Crystals of space group R3m: formation energy and minimum direct gap

The table below lists formation energy and minimum direct gap for 10 crystals of space group R3m. All values were calculated with r2SCAN in the unnamed code.

```
crystal    formation energy (eV/atom)  minimum direct gap (eV)
HfTeS                          -1.216                      1.1
Al3InSb4                       -0.249                      1.2
YSc3BN5                        -1.278                      1.5
Al7As5P2                       -0.660                      2.7
Al2CS                          -0.624                      2.2
Al2SbP                         -0.418                      0.9
Si7SnC8                        -0.140                      2.4
Al2SbAs                        -0.409                      1.1
InB3Sb2P2                       0.150                      0.2
Zn3CdO4                        -1.474                      0.5
```

Knowing the formation energy of a crystal in this table does not help predict its minimum direct gap. The formation energy ranges from -1.474 eV/atom for Zn3CdO4 to 0.150 eV/atom for InB3Sb2P2. Grouped by whether they contain antimony: mean formation energy is -0.231 eV/atom for the 4 that do and -0.899 eV/atom for those that do not.